**Results for crystals that contain bromine: formation energy and maximum atomic spin moment**

The table covers 8 crystals that contain bromine. Its columns give the formation energy and maximum atomic spin moment. Every value comes from a calculation with PBE in SIESTA.

| crystal | structure | formation energy (eV/atom) | max. spin moment of an atom (μB) |
|---|---|---|---|
| CsCuBr3 | P6_3/mmc | -1.138 | 0.40 |
| Ni2PBr | P3m1 | 0.008 | 0.76 |
| K2OsBrCl5 | I4mm | -1.406 | 1.41 |
| K2MoBr3Cl3 | R3m | -1.430 | 1.65 |
| CoAgBr2 | R3m | -0.074 | 1.88 |
| TiBrCl | P4/nmm | -1.303 | 1.93 |
| MnAgBr2 | R3m | -0.278 | 4.09 |
| Mn2PBr | R3m | -0.112 | 4.53 |

Ni2PBr has the highest formation energy in the table, at 0.008 eV/atom. K2MoBr3Cl3 has the lowest, at -1.430 eV/atom. Sorting by the formation energy does not sort the maximum atomic spin moment in any clear way. The mean formation energy is -1.380 eV/atom for the 3 crystals that contain chlorine. It is -0.319 eV/atom for the remaining ones.